**Mean nearest-neighbour distance, elastic constant C12 and elastic constant C33 of crystals that contain tin, calculated values**

The following table gives the mean nearest-neighbour distance, elastic constant C12 and elastic constant C33 for 9 crystals that contain tin. These values come from PET-OMAD-S calculations carried out in UPET 0.3.1.

```
crystal    structure  mean nearest-neighbour distance (Å)  C12 (GPa)  C33 (GPa)
CsSnP         P6_3mc                                 2.90         23       55.5
Si7Ge8Sn       P-4m2                                 2.42         30      111.6
SnPb2C          P3m1                                 2.43         30       81.3
Si5Ge6Sn       P-4m2                                 2.42         31      107.5
Sn6SeS5        P-3m1                                 2.88         35       74.1
Mg2Sn       P6_3/mmc                                 2.96         44       73.3
Si14GeSn       P-42m                                 2.37         60      126.3
Mg2SiSnN4        I-4                                 1.89        102      175.3
CuAuPdSn2       P3m1                                 2.63        104      169.0
```

The elastic constant C12 mostly increases together with the elastic constant C33. The trend does not hold for Si7Ge8Sn and Mg2Sn. Although the elastic constant C33 of Si7Ge8Sn is higher (111.6 GPa compared with 73.3 GPa), its elastic constant C12 is lower, at 30 GPa against 44 GPa. The elastic constant C12 is highest for CuAuPdSn2 (104 GPa) and lowest for CsSnP (23 GPa).